# Lattice parameter a, minimum direct gap and density for a set of crystals of space group P3m1 that contain selenium

Listed here are 10 crystals of space group P3m1 that contain selenium with their lattice parameter a, minimum direct gap and density, all calculated at the PBE level using GPAW.

```
crystal       a (Å)  minimum direct gap (eV)  density (g/cm³)
Mg8SeS7        4.06                     2.63            2.197
Ca3SiSe        4.72                     0.85            2.588
Mg6Se5S        4.22                     2.65            3.024
Be3CdSe2S2     3.71                     2.25            4.041
Ba2SeO         4.64                     2.23            4.173
MgZn2Se3       4.11                     1.43            4.400
MgZnCdSe3      4.22                     0.98            4.566
ZnCd2Se3       4.26                     0.56            5.305
Zn3Cd3Te4Se2   4.41                     0.21            5.459
Zn2Hg2SeS3     4.07                     0.18            6.048
```

In most cases a crystal with a larger minimum direct gap has a lower density. Not every pair fits. Ba2SeO has a minimum direct gap of 2.23 eV and Ca3SiSe one of 0.85 eV, yet the density of Ba2SeO (4.173 g/cm³) is higher than that of Ca3SiSe (2.588 g/cm³). The 5 crystals that contain zinc have a mean minimum direct gap of 0.67 eV, against 2.12 eV for the rest.